The table below lists the transverse speed of sound and maximum zone-centre phonon frequency without LO shift of 17 crystals of two elements, all calculated with PET-MAD-S 1.6 in UPET 0.3.1.

```
crystal    structure  transverse speed of sound (km/s)  max. phonon at Γ, no LO shift (cm⁻¹)
SrLa         WC type                               1.5                                 103.3
Ge9Sn            R3m                               2.5                                 281.2
Ge7C            Amm2                               2.8                                 547.1
BaAs           P-6m2                               1.9                                 190.6
CdAu4           R-3m                               0.9                                 142.9
TaV2     cubic Laves                               2.7                                 322.0
W2Mo5           R-3m                               2.8                                 202.3
AlMo3           Immm                               3.5                                 359.6
RbI3          I4/mmm                               1.0                                 128.3
Al7Ir           Cmmm                               3.1                                 368.3
TeO3            R-3c                               4.2                                 839.2
NbZn2    cubic Laves                               3.0                                 320.6
LaS        rock salt                               2.8                                 235.9
TaC      zinc blende                               2.6                                 639.3
Th2Sn         I4/mcm                               1.6                                 155.6
GeSn        wurtzite                               2.2                                 234.5
Ta3W5          Im-3m                               2.1                                 181.4
```

- TeO3 has the highest maximum zone-centre phonon frequency without LO shift in the table (839.2 cm⁻¹), and SrLa has the lowest maximum zone-centre phonon frequency without LO shift (103.3 cm⁻¹).
- As a rule, a higher transverse speed of sound goes along with a higher maximum zone-centre phonon frequency without LO shift in this table, though it doesn't hold for every pair.
- One exception is NbZn2 compared with TaC: the transverse speed of sound of NbZn2 is higher (3.0 km/s against 2.6 km/s), but its maximum zone-centre phonon frequency without LO shift is lower, at 320.6 cm⁻¹ against 639.3 cm⁻¹.